# Table of density and elastic constant C33 for crystals that contain rhodium

Each of the 8 crystals that contain rhodium in the table has its density and elastic constant C33 from a calculation with PET-OMat-S, run in UPET.

<table>
<tr><th>crystal</th><th>density (g/cm³)</th><th>C33 (GPa)</th></tr>
<tr><td>Ni2Rh (CdI2 type)</td><td>10.1</td><td>392.0</td></tr>
<tr><td>NiPt2Rh (P3m1)</td><td>16.0</td><td>320.6</td></tr>
<tr><td>Al4Pt3Rh (R3)</td><td>11.3</td><td>272.3</td></tr>
<tr><td>LaYAl4Rh6 (P6/mmm)</td><td>7.6</td><td>238.7</td></tr>
<tr><td>Al3CoNiRh (P4mm)</td><td>6.7</td><td>232.5</td></tr>
<tr><td>Ti2AlRh (P4/mmm)</td><td>6.0</td><td>175.4</td></tr>
<tr><td>Al5Co3Rh2 (P-6m2)</td><td>6.1</td><td>147.6</td></tr>
<tr><td>SrRhAs (P6_3/mmc)</td><td>6.2</td><td>77.7</td></tr>
</table>

NiPt2Rh has the highest density in the table, 16.0 g/cm³, and Ti2AlRh has the lowest, at 6.0 g/cm³. Crystals with a higher density mostly have a higher elastic constant C33 as well.

The tendency does not hold for SrRhAs and Ti2AlRh. The density of SrRhAs is higher (6.2 g/cm³ against 6.0 g/cm³), but its elastic constant C33 is lower (77.7 GPa against 175.4 GPa). A mean density of 10.9 g/cm³ holds for the 3 crystals that contain nickel, against 7.4 g/cm³ for the rest.